Listed here are 7 crystals that contain lead with their density, band gap, formation energy and mean nearest-neighbour distance. All values were calculated with r2SCAN in VASP 6.6.1.

| crystal | structure | density (g/cm³) | band gap (eV) | formation energy (eV/atom) | mean nearest-neighbour distance (Å) |
|---|---|---|---|---|---|
| Zn4PbSe2S3 | I4mm | 5.8 | 0.000 | −0.565 | 2.4620 |
| ThFePb | P-62m | 11.7 | 0.000 | −0.029 | 2.9481 |
| ZrAl2PbO6 | P4/mmm | 7.3 | 2.119 | −2.817 | 1.9864 |
| Na6PbO5 | I4mm | 4.3 | 1.778 | −1.482 | 2.2386 |
| Ti2SnPbO6 | Amm2 | 6.8 | 1.855 | −2.528 | 1.9540 |
| BaZrHfPbO6 | Pmmm | 8.2 | 3.920 | −3.235 | 2.2470 |
| GeSnPb6C6 | R3m | 8.8 | 0.000 | 1.192 | 2.2944 |

Taking only the 4 crystals that contain oxygen, the mean band gap comes to 2.418 eV. The remaining crystals give 0.000 eV. Where the band gap is larger, the formation energy is in most cases lower.